The unnamed code was used to calculate minimum optical phonon frequency and c-axis product of resistivity and mean free path at the PBEsol level for 12 crystals that contain tungsten, and the table reports the values obtained.

```
crystal            min. optical phonon at Γ (cm⁻¹)  c-axis product of resistivity and mean free path (×10⁻¹⁶ Ω m²)
VWCS (R3m)                                  169.09                                                           7.018
WMoSiC (P3m1)                               168.98                                                          11.201
WMo2 (I4/mmm)                               161.77                                                           6.463
AlCo2W (P4/mmm)                             156.69                                                          13.716
AlRh2W (P4/mmm)                             144.23                                                          14.714
VWSi2Ge2 (P4/mmm)                           139.28                                                          54.578
WMoC (I-4m2)                                132.49                                                          12.221
Ti2InW (P4/mmm)                             122.78                                                          14.079
HfVWC2 (R3m)                                102.72                                                          15.531
Pt2WMo (P4/mmm)                              94.48                                                           9.405
WMoN2 (P3m1)                                 93.26                                                           6.921
WMoGe (I-4m2)                              -111.51                                                           9.163
```

The largest value of c-axis product of resistivity and mean free path is found for VWSi2Ge2, the smallest for WMo2. The two values are 54.578 ×10⁻¹⁶ Ω m² and 6.463 ×10⁻¹⁶ Ω m². C-axis product of resistivity and mean free path and minimum optical phonon frequency do not follow each other in any evident way here. The 3 crystals that contain vanadium have a mean c-axis product of resistivity and mean free path of 25.709 ×10⁻¹⁶ Ω m². The others have a mean of 10.876 ×10⁻¹⁶ Ω m². Phonon frequencies are tabulated in the usual convention, with imaginary frequencies entered as negative numbers. Any negative entry therefore marks the structure as unstable in its present form. Calculations of this kind do not show whether all of these crystals can be made. Some of them exist only on paper.